## Computed lattice parameter c and volume per atom, crystals of the CdI2 type

Below are lattice parameter c and volume per atom of 13 crystals of the CdI2 type. All values come from MACE-MPA-0 calculations run in MACE.

| crystal | c (Å) | volume per atom (Å³) |
|---|---|---|
| RuMo2 | 2.71 | 15.126 |
| CoIr2 | 6.47 | 13.555 |
| RhRu2 | 6.64 | 14.098 |
| Ta2Si | 5.51 | 16.912 |
| NbCo2 | 6.43 | 13.688 |
| BaPb2 | 5.17 | 37.803 |
| Ta2Ge | 5.66 | 17.797 |
| AgW2 | 2.67 | 16.486 |
| NiSi2 | 5.31 | 12.795 |
| Ti2O | 4.81 | 12.152 |
| MgSi2 | 4.82 | 19.139 |
| TiTe2 | 6.88 | 27.882 |
| TiNb2 | 2.86 | 17.945 |

Knowing the lattice parameter c of a crystal here says little about its volume per atom. BaPb2 has the largest volume per atom (37.803 Å³), Ti2O the smallest (12.152 Å³).